Using VASP with r2SCAN, we computed the distance to the site's neighbours, maximum gap near the Fermi level and change in volume per atom of 15 antimony-doped crystals. The results are listed in the table.

| crystal | crystal structure | defect | mean distance to neighbours (Å) | max. gap near the Fermi level (eV) | change in volume (%) |
|---|---|---|---|---|---|
| Cs2AgBiBr6 | Fm-3m | Sb-doped, cell of 40 atoms | 2.807 | 1.3 | -0.67 |
| Sr2ZnBiP | P2_1/m | Sb-doped, cell of 30 atoms | 2.663 | 0.6 | -0.49 |
| ZnCd2HgTe4 | P3m1 | Sb-doped, cell of 32 atoms | 2.695 | 0.5 | -0.41 |
| Si7Sn | I-42m | Sb-doped, cell of 32 atoms | 2.605 | 0.5 | -0.21 |
| CdSnP2 | I-42d | Sb-doped, cell of 32 atoms | 2.597 | 0.5 | 0.88 |
| HfSnO4 | Cmmm | Sb-doped, cell of 24 atoms | 2.101 | 2.1 | 0.94 |
| HfSn3O8 | Cmmm | Sb-doped, cell of 24 atoms | 2.093 | 1.9 | 1.29 |
| AlGa4As4P | R3m | Sb-doped, cell of 30 atoms | 2.583 | 1.0 | 1.67 |
| Cd3Hg2SeS4 | I-4m2 | Sb-doped, cell of 30 atoms | 2.642 | 0.7 | 2.06 |
| MgHgSe2 | P3m1 | Sb-doped, cell of 36 atoms | 2.797 | 0.6 | 2.06 |
| Mg2Ge | antifluorite | Sb-doped, cell of 24 atoms | 2.930 | 0.3 | 2.52 |
| SiGe2 | P3m1 | Sb-doped, cell of 24 atoms | 2.609 | 0.6 | 2.98 |
| Si3Ge3N8 | P-6 | Sb-doped, cell of 28 atoms | 2.034 | 1.9 | 4.25 |
| Mg4ZnO5 | R-3m | Sb-doped, cell of 40 atoms | 2.312 | 2.6 | 4.33 |
| SiGe3O8 | P2 | Sb-doped, cell of 24 atoms | 2.058 | 2.3 | 5.74 |

The largest distance to the site's neighbours in the table was found for Sb-doped Mg2Ge, at 2.930 Å, while the smallest distance to the site's neighbours was that of Sb-doped Si3Ge3N8, at 2.034 Å. I found that a larger maximum gap near the Fermi level usually went together with a smaller distance to the site's neighbours. This did not hold for Sb-doped Cs2AgBiBr6 and Sb-doped CdSnP2. The maximum gap near the Fermi level of Sb-doped Cs2AgBiBr6 was larger, 1.3 eV against 0.5 eV, yet its distance to the site's neighbours was larger, 2.807 Å against 2.597 Å.